## Crystals of space group Pm that contain sulfur compared by volume per atom and density

For 10 crystals of space group Pm that contain sulfur, the volume per atom and density were computed at the MACE-MPA-0 level with MACE. The table gives the results. The mean atomic mass listed here is derived from the formula rather than calculated.

| crystal | volume per atom (Å³) | mean atomic mass (u) | density (g/cm³) |
|---|---|---|---|
| Li2Al2SeS3 | 21.15 | 30.4 | 2.4 |
| Mn2ZnCdS4 | 22.62 | 52.0 | 3.8 |
| Zn3CdS4 | 21.64 | 54.6 | 4.2 |
| MgZn3Se3S | 23.67 | 61.2 | 4.3 |
| Zn8Te3Se2S3 | 24.55 | 72.5 | 4.9 |
| Mg2HgTeSeS | 29.53 | 81.3 | 4.6 |
| Zn2Hg2SeS3 | 24.25 | 88.4 | 6.1 |
| Sn2TeS | 30.96 | 99.3 | 5.3 |
| CuAuBi2S4 | 23.45 | 100.8 | 7.1 |
| Pb8Se5S3 | 29.23 | 134.3 | 7.6 |

Sn2TeS reaches the largest volume per atom in the table (30.96 Å³), while Li2Al2SeS3 has the smallest (21.15 Å³). Crystals with a higher mean atomic mass mostly have a larger volume per atom as well.

Compare CuAuBi2S4 and Zn8Te3Se2S3: the mean atomic mass is 100.8 u for CuAuBi2S4 and 72.5 u for Zn8Te3Se2S3, while the volume per atom is 23.45 Å³ and 24.55 Å³. Against the tendency, the volume per atom of CuAuBi2S4 is smaller. For Sn2TeS the mean atomic mass is 99.3 u and the volume per atom 30.96 Å³. For CuAuBi2S4 the values are 100.8 u and 23.45 Å³, close in the first and clearly different in the second.